Calculated mean nearest-neighbour distance and minimum direct gap of films with (100) faces

For 7 films with (100) faces, mean nearest-neighbour distance and minimum direct gap were computed. The method was LDA, and the program was CP2K. The table shows the results.

\begin{tabular}{lrrrr}
\hline
crystal & crystal structure & film & mean nearest-neighbour distance (Å) & minimum direct gap (eV) \\
\hline
SiO2(100) & – & 8 Å, O at the surface & 1.61 & 6.8 \\
TiO2(100) & – & 14 Å, O at the surface & 1.85 & 2.1 \\
Sc2GeTe3Se(100) & Imm2 & 8.6 Å & 2.66 & 0.5 \\
TiSiO4(100) & Cmmm & 12.5 Å & 1.77 & 1.1 \\
HgSO4(100) & Pmn2\_1 & 13.1 Å & 1.61 & 1.9 \\
SnPb2S3(100) & Immm & 8.3 Å & 2.64 & 1.0 \\
SiGeO4(100) & P-42\_1m & 8.6 Å & 1.75 & 3.2 \\
\hline
\end{tabular}

SiO2(100) has the largest minimum direct gap in the table, 6.8 eV. The smallest minimum direct gap belongs to Sc2GeTe3Se(100), with 0.5 eV. Where the minimum direct gap is larger, the mean nearest-neighbour distance is mostly smaller. Compare SiGeO4(100) and HgSO4(100). For SiGeO4(100), the minimum direct gap is 3.2 eV, for HgSO4(100) it is 1.9 eV. So the minimum direct gap of SiGeO4(100) is larger. But the mean nearest-neighbour distance of SiGeO4(100), 1.75 Å, is larger than that of HgSO4(100), 1.61 Å. For the 3 crystals that contain silicon, the minimum direct gap averages 3.7 eV. For the remaining crystals it averages 1.4 eV.